Here we compare minimum direct gaps for 16 crystals that contain oxygen. The values come from calculations with PBE, run in GPAW 26.7.0. All structures come from an earlier relaxation with PBEsol. The calculations do not give the mean atomic mass. It follows directly from the formula.

```
crystal             mean atomic mass (u)  minimum direct gap (eV)
LiSiNO (Pca2_1)                    16.26                    5.648
LuGaO3 (R-3)                       58.54                    3.912
ZrSi3O8 (Cmmm)                     25.29                    2.700
Sc2GaInO6 (P-6m2)                  37.04                    2.666
GaPb2SbO6 (P4/mmm)                 70.19                    0.755
WMoO6 (P4mm)                       46.97                    0.205
CdAl2O4 (R3m)                      32.91                    2.642
Ta3NbO10 (Cm)                      56.84                    1.723
Hf3GeO8 (Pmm2)                     61.34                    2.138
AlBiO3 (Cm)                        56.79                    1.886
TaNb2VO10 (P-4)                    41.26                    2.137
Ba2SrTi3O9 (Amm2)                  43.32                    2.320
LiTaO3 (R3c)                       47.18                    3.796
SrHf2PbO6 (P4/mmm)                 74.78                    3.308
CaSn2PbO6 (P4/mmm)                 58.07                    2.655
MgSc2GeO6 (P4/mmm)                 28.28                    1.888
```

Compare the two ends. LiSiNO shows the largest minimum direct gap, 5.648 eV. WMoO6 shows the smallest minimum direct gap, 0.205 eV. Compare minimum direct gap with mean atomic mass. No clear pattern emerges in this table. AlBiO3 and MgSc2GeO6 have nearly the same minimum direct gap, 1.886 eV and 1.888 eV. Their mean atomic mass differs clearly: 56.79 u against 28.28 u.